The table lists the minimum optical phonon frequency, static permittivity, band gap and density of 8 crystals that contain potassium, calculated with r2SCAN in the unnamed code.

```
crystal,structure,min. optical phonon at Γ (cm⁻¹),static relative permittivity,band gap (eV),density (g/cm³)
KNbO3,R3m,185.5,33,2.75,4.594
K2HF,P4/mmm,91.5,6,4.50,2.022
KMg2InS4,I-42m,87.4,7,2.94,2.726
K2SiF6,Fm-3m,68.8,5,8.60,2.820
K2NaAlF6,Fm-3m,64.4,6,8.19,3.045
K4ZnP2,R-3m,53.9,8,1.34,1.971
RbKCl2,P4/mmm,46.9,5,5.62,2.396
KCdCO3F,P-6m2,-216.5,10,2.68,3.929
```

The static permittivity and the minimum optical phonon frequency show no clear relation in this table. Of all entries, KNbO3 has the highest minimum optical phonon frequency (185.5 cm⁻¹) and KCdCO3F the lowest (-216.5 cm⁻¹). The phonon frequencies below follow the usual convention: a negative value marks an imaginary frequency, which means the structure is unstable in this form.